Crystals of space group R3m that contain yttrium: calculated band gap, density and volume per atom

The band gap, density and volume per atom given below for 9 crystals of space group R3m that contain yttrium come from calculations with r2SCAN in VASP.

| crystal | band gap (eV) | density (g/cm³) | volume per atom (Å³) |
|---|---|---|---|
| LaY | 0.0 | 5.37 | 35.2 |
| Y2HgP2Br2 | 0.0 | 4.79 | 29.7 |
| Y2CdP2Br2 | 0.8 | 4.13 | 29.4 |
| Y2ZnP2Br2 | 0.5 | 4.00 | 27.6 |
| YInS2 | 1.3 | 4.28 | 26.0 |
| YAsO3 | 4.7 | 4.05 | 17.4 |
| YNbCS | 0.0 | 5.89 | 15.9 |
| YTaCu8Ag2 | 0.0 | 9.81 | 14.0 |
| Y3Sc4N7 | 0.4 | 5.04 | 12.8 |

The density tends to run against the band gap, being lower for most crystals whose band gap is larger. YInS2 and Y2ZnP2Br2 go against this tendency: with a band gap of 1.3 eV, YInS2 exceeds Y2ZnP2Br2 (0.5 eV) in this respect, yet its density, 4.28 g/cm³, is higher than that of Y2ZnP2Br2, 4.00 g/cm³. Going down the group in the series Y2ZnP2Br2 0.5 eV, Y2CdP2Br2 0.8 eV, Y2HgP2Br2 0.0 eV, the band gap does not change in one direction throughout.